The table lists the gap between filled and empty levels and maximum atomic spin moment of 7 point defects in crystals that contain aluminium, calculated with rSCAN in GPAW. Before the present calculations, each structure was relaxed with PBE.

| crystal | crystal structure | defect | gap between filled and empty levels (eV) | max. spin moment of an atom (μB) |
|---|---|---|---|---|
| Al2Ga3As3P2 | Imm2 | 6.67% Fe | 0.533 | 3.437 |
| Al2AsP | P-4m2 | As vacancy, cell of 31 atoms | 0.179 | 0.048 |
| YScAl4N6 | Cm | 16.7% C | 0.173 | 0.223 |
| Al2GaP3 | Cm | Al vacancy (site 4 of 4), cell of 23 atoms | 0.380 | 0.219 |
| GaAlP2 | R3m | Ga-on-P antisite (next to 1 Al and 3 Ga), cell of 28 atoms | 0.000 | 0.242 |
| AlGa2P3 | P3m1 | Ga vacancy (site 1 of 2), cell of 23 atoms | 0.000 | 0.224 |
| Al7GaAs4P4 | Pmm2 | P vacancy (next to 3 Al and 1 Ga), cell of 31 atoms | 0.000 | 0.145 |

No consistent trend links the maximum atomic spin moment to the gap between filled and empty levels across these crystals.